# Lattice parameter a and maximum zone-centre phonon frequency without LO shift of crystals with the cubic perovskite structure, calculated values

For 8 crystals with the cubic perovskite structure, we calculated the lattice parameter a and maximum zone-centre phonon frequency without LO shift with MACE-MPA-0, using MACE 0.3.16. The results are given below.

| crystal | a (Å) | max. phonon at Γ, no LO shift (cm⁻¹) |
|---|---|---|
| CaTaO3 | 4.0204 | 608 |
| MgTaO3 | 3.9877 | 605 |
| YTiO3 | 3.8984 | 652 |
| ScAlO3 | 3.6325 | 845 |
| HfPbO3 | 4.1580 | 529 |
| TiSnO3 | 3.9435 | 464 |
| KNiF3 | 4.0697 | 397 |
| SrHfSe3 | 5.1950 | 204 |

Crystals with a higher maximum zone-centre phonon frequency without LO shift tend to have a smaller lattice parameter a. The trend does not hold for CaTaO3 and TiSnO3. Although the maximum zone-centre phonon frequency without LO shift of CaTaO3 is higher (608 cm⁻¹ compared with 464 cm⁻¹), its lattice parameter a is larger, at 4.0204 Å against 3.9435 Å. Of the crystals in the table, ScAlO3 has the highest maximum zone-centre phonon frequency without LO shift (845 cm⁻¹) and SrHfSe3 the lowest maximum zone-centre phonon frequency without LO shift (204 cm⁻¹).